Crystals with the cubic perovskite structure: density and lattice parameter a

The table below lists the density and lattice parameter a of 13 crystals with the cubic perovskite structure, all calculated with PBE in VASP 6.6.1.

```
crystal  density (g/cm³)  a (Å)
RbSbCl3             3.06  5.542
CrSiB3              3.23  3.865
KRuP3               3.25  4.917
KEuCu3              3.65  5.578
VSeS3               3.97  4.557
NbVS3               4.26  4.541
CsBH3               4.49  3.785
TaCrS3              4.99  4.785
MgZnTe3             5.17  5.335
NbAgC3              6.24  3.980
PtTeS3              6.68  4.704
TaPtS3              7.34  4.744
TaBeBi3            10.77  5.021
```

For the lattice parameter a, the extremes are KEuCu3 (5.578 Å) and CsBH3 (3.785 Å), the former being the largest and the latter the smallest. The lattice parameter a and the density show no obvious connection across these crystals.

Keep in mind that PBE usually overestimates volumes slightly and therefore underestimates densities slightly.